# Calculated maximum atomic spin moment, maximum shift of a host atom, gap between filled and empty levels and defect formation energy of point defects in crystals that contain nitrogen

Each row of the table is one of 12 point defects in crystals that contain nitrogen. The columns give the maximum atomic spin moment, maximum shift of a host atom, gap between filled and empty levels and defect formation energy. All entries were obtained with PBEsol in the unnamed code.

| crystal | crystal structure | defect | max. spin moment of an atom (μB) | max. shift of a host atom (Å) | gap between filled and empty levels (eV) | defect formation energy (eV) |
|---|---|---|---|---|---|---|
| LiGe2N3 | Cmc2_1 | Ge vacancy, cell of 35 atoms | 1.00 | 0.2 | 0.09 | 9.03 |
| Si2Ge3SnN8 | Pm | Ge vacancy (site 3 of 3), cell of 27 atoms | 0.67 | 0.2 | 0.00 | 9.06 |
| ScInN2 | P3m1 | Sc vacancy, −2% biaxial strain in the (0001) plane, cell of 35 atoms | 0.55 | 0.4 | 0.21 | 10.35 |
| AlN | wurtzite | Al vacancy, +1% biaxial strain in the (0001) plane, cell of 35 atoms | 0.43 | 0.2 | 0.30 | 9.57 |
| Ge3N4 | P6_3/m | N interstitial, cell of 43 atoms | 0.38 | 0.5 | 0.70 | 4.45 |
| ScGa5N6 | R3 | N interstitial, cell of 25 atoms | 0.27 | 0.6 | 0.23 | 3.21 |
| Ga3AsN2 | Cmc2_1 | Ga vacancy (3-fold site), cell of 35 atoms | 0.26 | 0.7 | 0.11 | 4.66 |
| BC2N | P222_1 | N interstitial, −0.8% biaxial strain in the (010) plane, cell of 65 atoms | 0.24 | 0.6 | 0.84 | 7.60 |
| Sc2GaIn2N5 | Cm | N interstitial, cell of 31 atoms | 0.16 | 0.6 | 0.22 | 2.68 |
| GaAlN2 | Cm | H interstitial, −1% biaxial strain in the (11-20) plane, cell of 33 atoms | 0.08 | 0.5 | 0.00 | 3.16 |
| MgGeN2 | Pna2_1 | N vacancy (site 2 of 2), cell of 31 atoms | 0.08 | 0.1 | 0.12 | 3.24 |
| Mg3BN3 | P4/mmm | B interstitial, cell of 57 atoms | 0.06 | 0.7 | 0.11 | 1.53 |

Where the defect formation energy is higher, the maximum atomic spin moment is mostly larger too. The Sc vacancy in ScInN2 and the Ge vacancy in LiGe2N3 go against this tendency. The Sc vacancy in ScInN2 has the higher defect formation energy, 10.35 eV against 9.03 eV. Yet its maximum atomic spin moment is smaller, 0.55 μB against 1.00 μB. The N interstitial in BC2N and the N interstitial in Ge3N4 likewise contradict the tendency. Of the two, the N interstitial in BC2N has the higher defect formation energy (7.60 eV versus 4.45 eV). The maximum atomic spin moment of the N interstitial in BC2N (0.24 μB) is still smaller than that of the N interstitial in Ge3N4 (0.38 μB). No crystal in the table exceeds the maximum atomic spin moment of the Ge vacancy in LiGe2N3, which is 1.00 μB. None falls below that of the B interstitial in Mg3BN3, which is 0.06 μB. The mean maximum atomic spin moment is 0.53 μB for the 4 crystals that contain germanium. For the rest it is 0.26 μB.